For 11 germanium-doped crystals, we report the change in volume per atom and distance to the site's neighbours as obtained from calculations with SevenNet-0+D3(BJ), run in SevenNet 0.13.0.

```
crystal     crystal structure                      defect  change in volume (%)  mean distance to neighbours (Å)
Ga7InP8                 I-4m2  Ge-doped, cell of 32 atoms                   0.8                             2.44
AlBN2                  Pmc2_1  Ge-doped, cell of 32 atoms                   3.8                             1.88
Al3Ga3Fe2                P2/m  Ge-doped, cell of 32 atoms                  -0.2                             2.30
Ga3InS6                    R3  Ge-doped, cell of 40 atoms                  -0.5                             2.59
GaP                  wurtzite  Ge-doped, cell of 36 atoms                  -0.2                             2.37
BiSb3Te5Se                R3m  Ge-doped, cell of 30 atoms                  -0.9                             3.00
MgTe                 wurtzite  Ge-doped, cell of 36 atoms                  -0.5                             2.60
SiO2                 I4_1/amd  Ge-doped, cell of 30 atoms                   2.6                             1.86
HfSeS                   P-3m1  Ge-doped, cell of 24 atoms                  -0.5                             2.50
HfSiO4                  F-43m  Ge-doped, cell of 24 atoms                   2.4                             1.74
GaSe                      R3m  Ge-doped, cell of 28 atoms                  -0.5                             2.47
```

A larger distance to the site's neighbours mostly goes together with a smaller change in volume per atom in this set, with some exceptions. One departure from this trend is Ge-doped AlBN2: its distance to the site's neighbours of 1.88 Å is larger than that of Ge-doped HfSiO4 (1.74 Å), yet its change in volume per atom, 3.8 %, is larger than the 2.4 % of Ge-doped HfSiO4. Of all entries, Ge-doped BiSb3Te5Se has the largest distance to the site's neighbours, at 3.00 Å, while Ge-doped HfSiO4 has the smallest distance to the site's neighbours, at 1.74 Å. Taken together, the 3 crystals in the table that contain selenium reach a mean distance to the site's neighbours of 2.66 Å, while the others average 2.22 Å.